Collected here are the surface energy and mean nearest-neighbour distance of 10 films with (10-11) faces. None of the values is taken from experiment, since each was obtained in a PET-OMat-S calculation with UPET.

| crystal | crystal structure | film | surface energy (J/m²) | mean nearest-neighbour distance (Å) |
|---|---|---|---|---|
| ThCd2(10-11) | P6/mmm | 13.3 Å | 0.8 | 3.0664 |
| BaMg2Sb2(10-11) | P-3m1 | 7.4 Å | 0.6 | 2.9040 |
| GeSb2Te4(10-11) | R-3m | 11.0 Å | 0.2 | 2.8495 |
| Sn4As3(10-11) | R-3m | 10.7 Å | 0.4 | 2.7626 |
| AlAg(10-11) | R-3m | 7.7 Å | 0.8 | 2.6960 |
| FeSn(10-11) | P6/mmm | 8.4 Å | 1.3 | 2.5747 |
| IrRu(10-11) | R-3m | 4.7 Å | 2.7 | 2.5595 |
| FeCu4(10-11) | R-3m | 8.8 Å | 1.8 | 2.4822 |
| Mn4Cu(10-11) | R-3m | 8.5 Å | 2.4 | 2.3730 |
| Al3Ni2(10-11) | R-3m | 4.7 Å | 1.5 | 2.3574 |

As a rule, though not without exceptions, the crystals with a larger mean nearest-neighbour distance are those with a lower surface energy. An exception to the trend appears when IrRu(10-11) is compared with Al3Ni2(10-11). The mean nearest-neighbour distance of IrRu(10-11), 2.5595 Å, is larger than that of Al3Ni2(10-11), 2.3574 Å, and still its surface energy is higher, 2.7 J/m² against 1.5 J/m². With mean nearest-neighbour distance values of 2.5747 Å and 2.5595 Å, FeSn(10-11) and IrRu(10-11) are nearly equal in this respect, while their surface energy values, 1.3 J/m² and 2.7 J/m², are clearly apart. Within the table, ThCd2(10-11) has the largest mean nearest-neighbour distance, at 3.0664 Å, while Al3Ni2(10-11) has the smallest, at 2.3574 Å.